### Calculated distance to the site's neighbours and change in volume per atom of point defects in crystals that contain sulfur

We compute the distance to the site's neighbours and change in volume per atom of 10 point defects in crystals that contain sulfur with PET-OMat-S+D3(BJ), using UPET, and collect the results in the table below.

```
crystal    crystal structure                                                                defect  mean distance to neighbours (Å)  change in volume (%)
BaS                   I4/mmm                       12.5% Sb, +1% biaxial strain in the (001) plane                             3.33                   1.8
Sb2TeSeS                 P-1                                            Br-doped, cell of 30 atoms                             3.03                   1.6
W3MoSe6S2                 Pm                                            Bi-doped, cell of 24 atoms                             2.86                   1.7
WMoSe2S2                P3m1  Bi-doped, +1.5% biaxial strain in the (0001) plane, cell of 24 atoms                             2.85                   2.3
Sn4Se7S                 P3m1                                            Cl-doped, cell of 36 atoms                             2.81                  -0.2
HfSeS                   P3m1                                                                20% As                             2.78                  -1.2
MoSeS                     Cm                                                                25% Br                             2.63                   2.4
WMoTeS3                 P3m1                                            As-doped, cell of 24 atoms                             2.56                  -0.1
ZnS              zinc blende                                                              6.25% Ag                             2.48                   1.3
SiS2               CdI2 type                                                              5.56% Se                             2.42                   2.3
```

Of all entries, BaS with 12.5% Sb shows the largest distance to the site's neighbours, at 3.33 Å, while SiS2 with 5.56% Se shows the smallest distance to the site's neighbours, at 2.42 Å. No systematic connection between change in volume per atom and distance to the site's neighbours appears in these data.